The Poisson's ratio, linear thermal expansion coefficient at 300 K, Debye temperature and mean nearest-neighbour distance given below were computed for 12 crystals that contain titanium at the PET-OMAD-S level, with UPET 0.3.1 used for all runs.

```
crystal                Poisson's ratio  linear thermal expansion at 300 K (×10⁻⁶/K)  elastic Debye temperature (K)  mean nearest-neighbour distance (Å)
Mg3TiB8 (P6/mmm)                 0.165                                            4                         1084.8                               1.9917
TiO2 (P2_1/c)                    0.285                                            8                          726.1                               1.9102
TiTaN2 (P-3m1)                   0.257                                            7                          606.4                               2.1532
TiN (zinc blende)                0.343                                            3                          595.2                               1.9697
Hf2TiC3 (P-3m1)                  0.206                                            7                          579.3                               2.2432
Ba2ZrTiO6 (Fm-3m)                0.244                                           10                          551.1                               2.1711
TiNiGe (half-Heusler)            0.266                                            9                          472.5                               2.4221
TiAlNi2 (Heusler)                0.325                                           13                          457.9                               2.5236
TiAl4 (I4/mmm)                   0.304                                           19                          452.5                               2.8008
Ti3RuOs2 (P-3m1)                 0.283                                            7                          419.4                               2.6436
Ti2RuMo (P4/mmm)                 0.362                                            8                          356.0                               2.6590
TiTaMo2 (Heusler)                0.413                                            8                          237.4                               2.7399
```

Of all entries, Mg3TiB8 has the highest Debye temperature, at 1084.8 K, while TiTaMo2 has the lowest Debye temperature, at 237.4 K. Debye temperature and mean nearest-neighbour distance run roughly against each other: the crystals with a higher Debye temperature mostly have a smaller mean nearest-neighbour distance. Exceptions exist, such as TiAl4 compared with Ti2RuMo. The Debye temperature of TiAl4 (452.5 K) is higher than that of Ti2RuMo (356.0 K), but its mean nearest-neighbour distance (2.8008 Å) is larger than 2.6590 Å.